## Band gap and electron affinity of films that contain arsenic

For 7 films that contain arsenic, the band gap and electron affinity were calculated with LDA using GPAW, and the results are given below. These calculations started from structures that had already been relaxed with PBEsol.

| crystal | crystal structure | film | band gap (eV) | electron affinity (eV) |
|---|---|---|---|---|
| Ga4Sb2AsP(11-20) | – | 8 Å, P at the surface | 0.78 | 4.242 |
| Hg2AsI(11-20) | R3m | 4.5 Å | 2.02 | 3.723 |
| InAs(110) | zinc blende | 6.4 Å | 0.37 | 4.658 |
| Al4SbAs3(10-10) | – | 14 Å, Sb at the surface | 0.62 | 3.864 |
| Al2Ga2In2As3P3(10-10) | – | 7 Å, P at the surface | 1.17 | 4.303 |
| Ga4SbAsN2(11-20) | – | 7 Å, Sb at the surface | 0.53 | 4.397 |
| Ga2In2SbAsN2(11-20) | – | 7 Å, Sb at the surface | 0.17 | 4.438 |

Crystals with a larger band gap mostly had a smaller electron affinity. Al2Ga2In2As3P3(10-10) and Al4SbAs3(10-10) did not follow this tendency. Al2Ga2In2As3P3(10-10) had the larger band gap of the two (1.17 eV against 0.62 eV), but its electron affinity of 4.303 eV was larger than the 3.864 eV of Al4SbAs3(10-10). The largest electron affinity was found for InAs(110), at 4.658 eV. The smallest electron affinity belonged to Hg2AsI(11-20), at 3.723 eV.